What follows is a table of band gaps for 10 crystals that contain tantalum, computed with G0W0@PBE in VASP. The crystal structures had been relaxed with PBEsol before these calculations. Mean atomic mass in the table comes from the formula, not from the calculations.

| crystal | structure | mean atomic mass (u) | band gap (eV) |
|---|---|---|---|
| ScTaSi2O8 | I-4m2 | 34 | 5.58 |
| K3TaO8 | I-42m | 36 | 6.26 |
| RbK2TaO8 | I-4 | 39 | 6.26 |
| LiTaO3 | Cmcm | 47 | 5.74 |
| ScTaO4 | I-4m2 | 48 | 4.21 |
| TaNbIn2O8 | P2 | 53 | 4.93 |
| RbLiTa2O6 | Pmm2 | 55 | 3.47 |
| LiTaS2 | P6_3/mmc | 63 | 1.11 |
| TaCu3Se2S2 | Cmm2 | 74 | 2.45 |
| LiTaTe2 | P6_3/mmc | 111 | 0.82 |

If you take the 7 crystals that contain oxygen, their band gap averages 5.21 eV, while the rest come to 1.46 eV. By and large, the band gap is smaller for crystals whose mean atomic mass is higher. Compare RbK2TaO8 with ScTaSi2O8: RbK2TaO8 has the higher mean atomic mass, 39 u against 34 u, while its band gap of 6.26 eV is larger than the 5.58 eV of ScTaSi2O8.